Listed are 8 crystals of space group Cmmm that contain oxygen with their minimum optical phonon frequency, maximum zone-centre phonon frequency without LO shift, Young's modulus and bulk modulus, each calculated with MACE-MPA-0 in MACE.

```
crystal     min. optical phonon at Γ (cm⁻¹)  max. phonon at Γ, no LO shift (cm⁻¹)  Young's modulus (GPa)  bulk modulus (GPa)
Sr3NbRu2O9                              -66                                 694.2                 159.42              154.30
Ru3WO8                                  123                                 605.7                 163.63              217.30
Ir3O8                                   -97                                 783.3                 252.78              242.53
ZrTiS2O2                               -265                                 577.6                 121.96              104.69
CrW2O9                                 -464                                 883.6                 176.79              135.12
TiTeO4                                 -279                                 574.4                 161.85              166.52
TiSi2SnO8                               156                                 850.4                 349.51              232.75
GeSnS2O2                                -56                                 529.1                  92.77               79.41
```

No crystal in the table exceeds the Young's modulus of TiSi2SnO8 (349.51 GPa), and none falls below that of GeSnS2O2 (92.77 GPa). Crystals with a higher Young's modulus tend to have a higher bulk modulus as well. The tendency does not hold for CrW2O9 and TiTeO4: the Young's modulus of CrW2O9 is higher (176.79 GPa against 161.85 GPa), but its bulk modulus, 135.12 GPa, is lower than that of TiTeO4, 166.52 GPa.

The table reports imaginary frequencies with a negative sign. Any such mode means that the structure, as given, is not stable.